# Calculated band gap, surface energy and electron affinity of films with (010) faces that contain sulfur

For 14 films with (010) faces that contain sulfur, the band gap, surface energy and electron affinity were calculated with PBE in Quantum ESPRESSO, and the results are collected in the table.

| crystal | crystal structure | film | band gap (eV) | surface energy (J/m²) | electron affinity (eV) |
|---|---|---|---|---|---|
| PbSO3(010) | P2_1/m | 8.1 Å | 2.7 | 0.34 | 3.4 |
| Zn4SeS3(010) | Cm | 9.8 Å | 2.2 | 0.38 | 3.8 |
| La4S5O(010) | Cm | 6.4 Å | 2.1 | 0.66 | 2.5 |
| Zn3HgS4(010) | Cm | 5.9 Å | 2.1 | 0.30 | 4.0 |
| GaCuSeS(010) | Cc | 3.9 Å | 2.0 | 0.27 | 3.7 |
| Zn4TeSeS2(010) | Cm | 10.1 Å | 1.9 | 0.28 | 3.8 |
| Zn4CdTeS4(010) | R3m | 6.0 Å | 1.9 | 0.28 | 3.8 |
| ZnCd2Se2S(010) | Cm | 6.3 Å | 1.7 | 0.32 | 4.1 |
| Cd3HgSe2S2(010) | Cm | 6.5 Å | 1.5 | 0.25 | 4.3 |
| Sb2Te2S(010) | C2/m | 4.1 Å | 1.5 | 0.09 | 3.7 |
| BiSbTe2S(010) | C2/m | 4.2 Å | 1.4 | 0.12 | 3.7 |
| Sn2Pb3S5(010) | C2/m | 8.4 Å | 1.1 | 0.19 | 3.4 |
| Ge2TeS(010) | Cm | 10.1 Å | 0.8 | 0.26 | 4.1 |
| GeSnTeS(010) | Cm | 6.3 Å | 0.5 | 0.30 | 4.1 |

On the whole, the band gap and the surface energy rise together: where the band gap is larger, the surface energy is mostly higher too. Cd3HgSe2S2(010) and GeSnTeS(010) go against this tendency. The band gap of Cd3HgSe2S2(010) is larger (1.5 eV against 0.5 eV), while its surface energy is lower: 0.25 J/m² against 0.30 J/m². Sb2Te2S(010) is another exception: it has the larger band gap (1.5 eV against 0.8 eV for Ge2TeS(010)), yet its surface energy is lower, at 0.09 J/m² compared with 0.26 J/m². The largest band gap in the table belongs to PbSO3(010) (2.7 eV), the smallest to GeSnTeS(010) (0.5 eV).